The band gap, effective hole mass and effective electron mass of crystals of three elements

This table gives the band gap, effective hole mass and effective electron mass of 7 crystals of three elements. The figures were calculated, using PBE+D3 within VASP. Before these calculations, the structures were relaxed using PBE, which is not the method used for the values here.

```
crystal    structure  band gap (eV)  hole mass (mₑ)  electron mass (mₑ)
In2Ge2O7        C2/m            1.7           1.257               0.222
Hg4PbS5         Imm2            0.7           1.695               0.544
SnSiO4        Pmn2_1            1.7           1.623               0.278
Na7LiSe4       P-43m            2.1           0.763               0.239
Na3Li5Se4      P-43m            2.7           0.701               0.269
Al2AsP           R3m            1.4           0.277               0.327
PbGeO3           R32            1.0           0.798               0.560
```

The largest band gap in the table belongs to Na3Li5Se4, at 2.7 eV, and the smallest to Hg4PbS5, at 0.7 eV. The band gap and the effective electron mass tend to move in opposite directions: a larger band gap mostly goes with a smaller effective electron mass. One case running against this is Na3Li5Se4, whose band gap (2.7 eV) exceeds that of In2Ge2O7 (1.7 eV) while its effective electron mass (0.269 mₑ) is larger than that of In2Ge2O7 (0.222 mₑ). As a rule, PBE+D3 gives band gaps that are smaller than the measured ones.